### Calculated volume per atom, effective hole mass and effective electron mass of crystals of four elements

For each of 10 crystals of four elements, volume per atom, effective hole mass and effective electron mass are given. These were obtained with PBEsol, run in VASP.

<table>
<tr><th>crystal</th><th>volume per atom (Å³)</th><th>hole mass (mₑ)</th><th>electron mass (mₑ)</th></tr>
<tr><td>NbVWO8 (Cm)</td><td>13.3</td><td>2.166</td><td>0.74</td></tr>
<tr><td>Y3Al4GaO12 (R3)</td><td>10.0</td><td>1.701</td><td>0.50</td></tr>
<tr><td>AlInB3N5 (Cm)</td><td>8.2</td><td>0.906</td><td>0.49</td></tr>
<tr><td>CdSiH2O4 (Pm)</td><td>8.2</td><td>1.264</td><td>0.33</td></tr>
<tr><td>BaCdPF (P4/nmm)</td><td>21.6</td><td>0.436</td><td>0.27</td></tr>
<tr><td>Mg6P3Br2Cl (R32)</td><td>23.6</td><td>0.596</td><td>0.25</td></tr>
<tr><td>RbMgInP2 (P-4m2)</td><td>30.2</td><td>0.720</td><td>0.19</td></tr>
<tr><td>Zn2Pb2Te3S (Pm)</td><td>29.1</td><td>0.350</td><td>0.12</td></tr>
<tr><td>Mg3ZnCd2Te6 (P31m)</td><td>32.7</td><td>0.284</td><td>0.11</td></tr>
<tr><td>Zn6Te3Se2S (P31m)</td><td>24.6</td><td>0.216</td><td>0.10</td></tr>
</table>

A larger effective electron mass mostly goes with a smaller volume per atom here. The trend is not followed by NbVWO8 and CdSiH2O4. The effective electron mass of NbVWO8 is larger (0.74 mₑ, against 0.33 mₑ for CdSiH2O4), while the volume per atom of NbVWO8, at 13.3 Å³, is larger than the 8.2 Å³ of CdSiH2O4. The tendency is also broken by RbMgInP2 and Zn6Te3Se2S. The effective electron mass of RbMgInP2 is larger than that of Zn6Te3Se2S (0.19 mₑ compared with 0.10 mₑ), yet RbMgInP2 shows a larger volume per atom (30.2 Å³ compared with 24.6 Å³). The 3 crystals that contain oxygen have a mean volume per atom of 10.5 Å³, the others a mean of 24.3 Å³.